Below are elastic constant C12, minimum optical phonon frequency and volume per atom of 12 crystals that contain zinc. All values were calculated in MACE 0.3.16 with MACE-MPA-0.

| crystal | structure | C12 (GPa) | min. optical phonon at Γ (cm⁻¹) | volume per atom (Å³) |
|---|---|---|---|---|
| ZrTaZnPd | P4mm | 161 | 94.5 | 17.350 |
| ZnCo3N | Pm-3m | 153 | 104.6 | 10.389 |
| MgZn4O5 | R-3m | 126 | 75.3 | 10.079 |
| MgZn3O4 | P3m1 | 109 | 73.1 | 12.349 |
| Ti2ZnAg | P4/mmm | 84 | 95.1 | 16.492 |
| Ca8ZnSnO10 | R-3m | 82 | −52.6 | 13.972 |
| Zn3Au | Cu3Au type | 78 | 56.0 | 15.361 |
| MgZnHgO3 | P3m1 | 68 | 29.8 | 14.064 |
| ZnNiSe2 | R-3m | 59 | 64.3 | 17.567 |
| Zn3BiAs2P | P-6m2 | 52 | −44.9 | 27.826 |
| Mg6ZnS7 | R-3m | 45 | 50.3 | 17.579 |
| Li4ZnAg2Sn | R3m | 26 | 53.6 | 16.950 |

Crystals with a higher minimum optical phonon frequency mostly have a higher elastic constant C12. Compared with Ca8ZnSnO10, Li4ZnAg2Sn has the higher minimum optical phonon frequency (53.6 cm⁻¹ against −52.6 cm⁻¹), yet its elastic constant C12 of 26 GPa is lower than the 82 GPa of Ca8ZnSnO10. Another exception: Ti2ZnAg exceeds MgZn4O5 in minimum optical phonon frequency (95.1 cm⁻¹ against 75.3 cm⁻¹), while its elastic constant C12 of 84 GPa is lower than the 126 GPa of MgZn4O5. Of all entries, ZnCo3N has the highest minimum optical phonon frequency and Ca8ZnSnO10 the lowest minimum optical phonon frequency, at 104.6 cm⁻¹ and −52.6 cm⁻¹. In the table, a negative value stands for an imaginary frequency. Such a frequency shows that the structure is unstable in the given form. Some of these crystals exist only on paper, and calculations of this kind do not show which can be made.